This table holds calculated Fermi velocity and density of states near the Fermi level for 13 crystals that contain tantalum. I ran the calculations in SIESTA 5.4.2 at the WC level. All calculations start from structures that I relaxed earlier with PBE.

| crystal | structure | mean Fermi velocity (×10⁵ m/s) | DOS within 0.2 eV of the Fermi level (states/eV per atom) |
|---|---|---|---|
| TaVC2 | P-6m2 | 4.5 | 0.57 |
| TiTaCo2 | P4/mmm | 2.7 | 0.86 |
| HfTaC2 | P-6m2 | 6.1 | 0.28 |
| TaCo2Cu | P4/mmm | 1.8 | 0.65 |
| TaWC2 | P-6m2 | 6.5 | 0.39 |
| ScTaCo2 | P4/mmm | 2.5 | 1.02 |
| TaCu | R-3m | 5.3 | 0.76 |
| TaNbCN | R3m | 7.7 | 0.29 |
| TaMoN2 | Imm2 | 4.9 | 0.35 |
| TaWN2 | Imm2 | 5.5 | 0.35 |
| TaCrN2 | Imm2 | 2.6 | 0.56 |
| TaNbC2 | P-6m2 | 6.2 | 0.43 |
| TiTaC2 | P-6m2 | 5.8 | 0.30 |

In this table the highest density of states near the Fermi level belongs to ScTaCo2, with 1.02 states/eV per atom, and the lowest density of states near the Fermi level to HfTaC2, with 0.28 states/eV per atom. Crystals with a higher density of states near the Fermi level mostly have a lower Fermi velocity. I note TaWC2 and TiTaC2 as one departure from the rule. The density of states near the Fermi level of TaWC2 (0.39 states/eV per atom) is higher than that of TiTaC2 (0.30 states/eV per atom), and still its Fermi velocity, 6.5 ×10⁵ m/s, is higher than 5.8 ×10⁵ m/s.